The table lists volume per atom and density for 15 crystals of space group R-3, calculated with PET-OMat-S+D3(BJ) in UPET 0.3.1. Unlike the other columns, mean atomic mass is taken from the formula rather than calculated.

| crystal | mean atomic mass (u) | volume per atom (Å³) | density (g/cm³) |
|---|---|---|---|
| MgTiO3 | 24.0 | 10.29 | 3.9 |
| AlGaO3 | 28.9 | 9.24 | 5.2 |
| Na2WSnO6 | 44.5 | 11.95 | 6.2 |
| Al2O3 | 20.4 | 9.03 | 3.8 |
| CdHgC2O6 | 43.3 | 12.23 | 5.9 |
| Li8ZrO6 | 16.2 | 8.65 | 3.1 |
| SrSbSe3 | 89.3 | 31.43 | 4.7 |
| ZnSnO3 | 46.4 | 11.67 | 6.6 |
| SiGe3O8 | 31.2 | 8.48 | 6.1 |
| Ba2LaRuO6 | 61.1 | 15.76 | 6.4 |
| In6WO12 | 56.0 | 12.63 | 7.4 |
| BiI3 | 147.4 | 42.12 | 5.8 |
| MgPSe3 | 58.4 | 23.16 | 4.2 |
| ScCu3Se3 | 67.5 | 17.67 | 6.3 |
| MgGeO3 | 29.0 | 9.88 | 4.9 |

Of all entries, BiI3 has the largest volume per atom (42.12 Å³) and SiGe3O8 the smallest (8.48 Å³). By and large, the crystals with the larger volume per atom are also those with the higher mean atomic mass. MgTiO3 and SiGe3O8 break the pattern. The volume per atom of MgTiO3 is larger (10.29 Å³ against 8.48 Å³), but its mean atomic mass is lower (24.0 u against 31.2 u). Mean volume per atom: 10.89 Å³ for the 11 crystals that contain oxygen, 28.59 Å³ for the rest.

Some of these crystals exist only on paper, and calculations like these do not show which can be made.